## Crystals of space group Aem2 and their calculated density, volume per atom and band gap

The table below lists the density, volume per atom and band gap of 6 crystals of space group Aem2, calculated with PBE in GPAW.

```
crystal     density (g/cm³)  volume per atom (Å³)  band gap (eV)
ScAl2InN4              4.38                 12.78          2.238
Ta3S2                 10.91                 18.48          0.000
GaCuSeS                4.78                 21.21          0.000
ZnGa2S4                3.62                 21.83          1.850
In2CuAgSe4             5.46                 27.23          0.000
ZnGa2Te4               5.39                 31.50          0.828
```

The highest density in the table is that of Ta3S2, at 10.91 g/cm³, whereas ZnGa2S4, at 3.62 g/cm³, has the lowest. In general, a higher density is accompanied by a smaller band gap.

An exception is ScAl2InN4: its density (4.38 g/cm³) is higher than that of ZnGa2S4 (3.62 g/cm³), yet its band gap (2.238 eV) is larger than that of ZnGa2S4 (1.850 eV). Those 3 crystals that contain gallium show a mean density of 4.60 g/cm³, whereas the others show 6.92 g/cm³.

Compared with measured band gaps, those obtained with PBE are generally too small.